### Minimum optical phonon frequency and maximum zone-centre phonon frequency without LO shift for a set of crystals that contain vanadium

For 12 crystals that contain vanadium, the minimum optical phonon frequency and maximum zone-centre phonon frequency without LO shift were computed with PET-OMat-S, using UPET. The results are given in the table.

| crystal | structure | min. optical phonon at Γ (cm⁻¹) | max. phonon at Γ, no LO shift (cm⁻¹) |
|---|---|---|---|
| VCo2Si | Heusler | 193.0 | 305.5 |
| V3As | Pm-3n | 148.3 | 269.5 |
| V2RuRe | Heusler | 146.5 | 242.8 |
| V2GeSn | P3m1 | 142.5 | 311.6 |
| VWO4 | P2_1/c | 123.2 | 898.8 |
| HfV5N6 | P-6m2 | 73.2 | 682.9 |
| Rb2VCS | P-6m2 | −38.2 | 472.7 |
| Ca2VPtO6 | C2/m | −80.3 | 717.4 |
| Hf3VO8 | P-4m2 | −82.4 | 680.3 |
| VSnO4 | Pnc2 | −306.1 | 712.7 |
| La2V2O9 | C2/m | −682.6 | 763.7 |
| TiNbV2O8 | C2/m | −858.6 | 713.3 |

The minimum optical phonon frequency ranges from −858.6 cm⁻¹ for TiNbV2O8 to 193.0 cm⁻¹ for VCo2Si. The maximum zone-centre phonon frequency without LO shift and the minimum optical phonon frequency tend to move in opposite directions here: a higher maximum zone-centre phonon frequency without LO shift usually comes with a lower minimum optical phonon frequency.

VWO4 and Hf3VO8 go against this trend. VWO4 has the higher maximum zone-centre phonon frequency without LO shift of the two (898.8 cm⁻¹ against 680.3 cm⁻¹), yet its minimum optical phonon frequency (123.2 cm⁻¹) is higher than that of Hf3VO8 (−82.4 cm⁻¹). Averaged over the 6 crystals that contain oxygen, the minimum optical phonon frequency is −314.5 cm⁻¹. For the remaining crystals the mean is 110.9 cm⁻¹. When a negative frequency appears in the phonon table, it should not be taken literally. It marks an imaginary frequency, and that in turn means the structure is not stable as it stands.